## Table of work function and density of states near the Fermi level for films with (001) faces

The work function and density of states near the Fermi level of 14 films with (001) faces were calculated with revPBE in GPAW 26.7.0 and are tabulated below. Structures had previously been relaxed with PBEsol.

\begin{tabular}{lrrrr}
\hline
crystal & crystal structure & film & work function (eV) & DOS within 0.2 eV of the Fermi level (states/eV per atom) \\
\hline
Al3B2N5(001) & – & 10 Å, B at the surface & 6.97 & 0.105 \\
Cd3Cu2O5(001) & – & 12 Å, Cu at the surface & 5.64 & 0.702 \\
Au(001) & fcc & 4.1 Å & 5.09 & 0.368 \\
CoP(001) & Pnma & 10.9 Å & 4.95 & 0.394 \\
Au4Pd(001) & C2/m & 12.0 Å & 4.73 & 0.354 \\
CoB(001) & Pnma & 7.8 Å & 4.71 & 0.702 \\
VO2(001) & P4\_2/mnm & 7.0 Å & 4.54 & 0.436 \\
FeB(001) & Pnma & 5.9 Å & 4.42 & 0.585 \\
WSi2(001) & I4/mmm & 11.7 Å & 4.37 & 0.474 \\
Al2Ru2Ge(001) & – & 14 Å, Ge at the surface & 4.29 & 0.257 \\
Cd2Au3(001) & C2/m & 14.2 Å & 4.16 & 0.254 \\
Cd2Sn(001) & – & 7 Å, Cd at the surface & 4.01 & 0.526 \\
Fe2As(001) & P4/nmm & 11.6 Å & 3.75 & 0.882 \\
Li4RhH4(001) & I4/m & 4.0 Å & 2.80 & 0.237 \\
\hline
\end{tabular}

The highest density of states near the Fermi level, 0.882 states/eV per atom, belongs to Fe2As(001), the lowest, 0.105 states/eV per atom, to Al3B2N5(001). Work function and density of states near the Fermi level are not clearly related in these crystals.